For 15 crystals of space group P2 that contain oxygen, the minimum optical phonon frequency and lattice parameter a given here were calculated with SevenNet-0, using SevenNet.

| crystal | min. optical phonon at Γ (cm⁻¹) | a (Å) |
|---|---|---|
| Y2TaNbO8 | 110.2 | 5.16 |
| Sc2TaNbO8 | 107.8 | 4.85 |
| Zr3HfO8 | 104.8 | 4.99 |
| LuScTa2O8 | 91.9 | 4.92 |
| SiCO4 | 89.6 | 5.01 |
| AlCuW2O8 | 87.4 | 4.62 |
| Na6BiSbO8 | 78.8 | 5.65 |
| GeCO4 | 71.4 | 5.11 |
| InCuW2O8 | 63.2 | 4.87 |
| CdW2SnO8 | 41.4 | 5.23 |
| SnCO4 | 30.4 | 5.24 |
| ZrSiGeO6 | -77.2 | 5.34 |
| WSiGeO6 | -88.0 | 5.47 |
| TiSiO4 | -97.7 | 5.29 |
| SiGeSnO6 | -102.8 | 5.38 |

Taken as a whole, the data suggest that a larger lattice parameter a is usually accompanied by a lower minimum optical phonon frequency. One departure from this pattern concerns Y2TaNbO8 and AlCuW2O8. The lattice parameter a of Y2TaNbO8 is larger (5.16 Å against 4.62 Å), while its minimum optical phonon frequency is higher (110.2 cm⁻¹ against 87.4 cm⁻¹). Going down the group in the series SiCO4 5.01 Å, GeCO4 5.11 Å, SnCO4 5.24 Å, the lattice parameter a rises at each step.

An imaginary phonon frequency is shown in the table as a negative value. Such a frequency indicates that the structure does not represent a stable form.